A table of density and volume per atom for crystals of space group P4/nmm that contain antimony

The following table collects density and volume per atom for 10 crystals of space group P4/nmm that contain antimony. These are calculated values, obtained with PET-OMat-S using UPET 0.3.1. The mean atomic mass follows from the formula alone, so it is not among the calculated results.

```
crystal    density (g/cm³)  volume per atom (Å³)  mean atomic mass (u)
SmCoSbF                8.2                 17.81                 87.51
MnPtSb                10.0                 20.58                123.93
Hf2Sb                 11.9                 22.34                159.58
MgAgSb                 6.2                 22.83                 84.64
Sc2Sb                  5.0                 23.42                 70.56
CeAuSb2                9.6                 25.10                145.15
YMgBiSb                6.8                 27.07                110.99
Na2NdBiSb              5.7                 30.53                104.19
BaMg2Sb2               4.6                 30.79                 85.89
Na2ScBiSb              4.5                 31.45                 84.34
```

The volume per atom ranges from 17.81 Å³ for SmCoSbF to 31.45 Å³ for Na2ScBiSb. The volume per atom and the density tend to move in opposite directions: where the volume per atom is larger, the density is mostly lower. The tendency is not without exceptions. Compare Hf2Sb with SmCoSbF: the volume per atom of Hf2Sb, 22.34 Å³, is larger than the 17.81 Å³ of SmCoSbF, and yet the density of Hf2Sb, 11.9 g/cm³, is higher than that of SmCoSbF, 8.2 g/cm³. Why is Hf2Sb the denser crystal when its volume per atom is larger? Density equals the mean atomic mass divided by the volume per atom, and the atoms of Hf2Sb are heavier on average: 159.58 u compared with 87.51 u for SmCoSbF. That accounts for it. The 3 crystals that contain bismuth have a mean volume per atom of 29.68 Å³, while the others average 23.27 Å³.